# Calculated band gaps of crystals that contain gallium

Table contents: band gaps of 10 crystals that contain gallium, from revPBE calculations performed with Quantum ESPRESSO. Crystal structures were relaxed beforehand with PBEsol. The mean atomic mass is not a calculated quantity. It follows directly from the chemical formula.

| crystal | structure | band gap (eV) | mean atomic mass (u) |
|---|---|---|---|
| LaGaInNi | Cmmm | 0.000 | 96 |
| GaAs | zinc blende | 0.576 | 72 |
| AlGaInAs2P | Pm | 0.795 | 65 |
| CsGaTc2O6 | P4/mmm | 0.000 | 49 |
| GaInO3 | R-3 | 1.895 | 47 |
| YGa5N6 | Cm | 1.740 | 43 |
| GaN | zinc blende | 1.855 | 42 |
| YAl2GaN4 | Pmm2 | 0.398 | 34 |
| Al2GaInO6 | R3 | 3.231 | 33 |
| ScGaO3 | R32 | 4.065 | 33 |

The data show a general trend of mean atomic mass falling with increasing band gap. GaInO3 deviates from this trend: its band gap (1.895 eV) exceeds that of YAl2GaN4 (0.398 eV), yet its mean atomic mass (47 u) is higher than that of YAl2GaN4 (34 u). Mean band gap: 2.298 eV for the 4 crystals that contain oxygen, 0.894 eV for the rest.